The table below collects the ionisation energy and minimum direct gap of 11 sheets that contain platinum, all of them calculated with PBE in CP2K 2026.2. Before these calculations were made, the structures had been relaxed with a different method, PBE+D3(BJ).

```json
[
  {"crystal": "PtO2", "form": "parallel, O over a deeper O", "ionisation energy (eV)": 6.92, "minimum direct gap (eV)": 2.0},
  {"crystal": "PtSe2", "form": "parallel, Se over a deeper Se", "ionisation energy (eV)": 4.71, "minimum direct gap (eV)": 0.8},
  {"crystal": "PtSeS", "form": "3 layers", "ionisation energy (eV)": 4.85, "minimum direct gap (eV)": 0.6},
  {"crystal": "PtS2", "form": "4 layers", "ionisation energy (eV)": 5.29, "minimum direct gap (eV)": 1.0},
  {"crystal": "Pt2SnSe6", "form": "single layer", "ionisation energy (eV)": 5.39, "minimum direct gap (eV)": 1.4},
  {"crystal": "HfPt2Se6", "form": "2 layers", "ionisation energy (eV)": 5.28, "minimum direct gap (eV)": 0.8},
  {"crystal": "PtSnSe4", "form": "single layer", "ionisation energy (eV)": 5.54, "minimum direct gap (eV)": 1.3},
  {"crystal": "HfPt2S6", "form": "2 layers", "ionisation energy (eV)": 5.92, "minimum direct gap (eV)": 1.3},
  {"crystal": "PtSn2Se4S2", "form": "single layer", "ionisation energy (eV)": 5.69, "minimum direct gap (eV)": 1.3},
  {"crystal": "Hf4PtSe2S8", "form": "single layer", "ionisation energy (eV)": 5.97, "minimum direct gap (eV)": 0.9},
  {"crystal": "PtSnS4", "form": "2 layers", "ionisation energy (eV)": 6.17, "minimum direct gap (eV)": 1.2}
]
```

Among these crystals the minimum direct gap is largest for PtO2, at 2.0 eV, and smallest for PtSeS, at 0.6 eV. A tendency can be seen between the two properties, in that a higher ionisation energy usually comes with a larger minimum direct gap.

The tendency does not hold everywhere. Compared with Pt2SnSe6, Hf4PtSe2S8 has the higher ionisation energy (5.97 eV against 5.39 eV) but a minimum direct gap that is smaller, 0.9 eV against 1.4 eV. Grouping the crystals shows a mean minimum direct gap of 1.0 eV for the 7 that contain selenium, set against 1.4 eV for all the others.